## Crystals of three elements compared by band gap, Debye temperature and bulk modulus

This table covers 9 crystals of three elements. Its columns hold the band gap, Debye temperature and bulk modulus, which we obtain from PBEsol calculations in Quantum ESPRESSO 7.5.

\begin{tabular}{lrrrr}
\hline
crystal & structure & band gap (eV) & elastic Debye temperature (K) & bulk modulus (GPa) \\
\hline
CaMgS2 & P4/mmm & 2.14 & 503.0 & 68.0 \\
AlCuIr2 & P4/mmm & 0.00 & 376.9 & 258.6 \\
V2WMo & Heusler & 0.00 & 349.4 & 254.4 \\
Na4Cl3F & Pm-3m & 4.98 & 333.6 & 28.2 \\
PtRhMo6 & Pm-3 & 0.00 & 392.9 & 289.1 \\
Ti2CN4 & P-3m1 & 0.91 & 421.8 & 184.5 \\
Y3InAg2 & P-3m1 & 0.00 & 224.7 & 71.4 \\
Sr3CaO4 & Pm-3m & 3.22 & 477.4 & 98.3 \\
CaPbS2 & P4/mmm & 0.51 & 290.1 & 61.1 \\
\hline
\end{tabular}

On the whole, the crystals with the higher bulk modulus have the smaller band gap. Compare Sr3CaO4 and CaPbS2. The bulk modulus of Sr3CaO4 is higher, 98.3 GPa against 61.1 GPa, but its band gap is larger: 3.22 eV against 0.51 eV.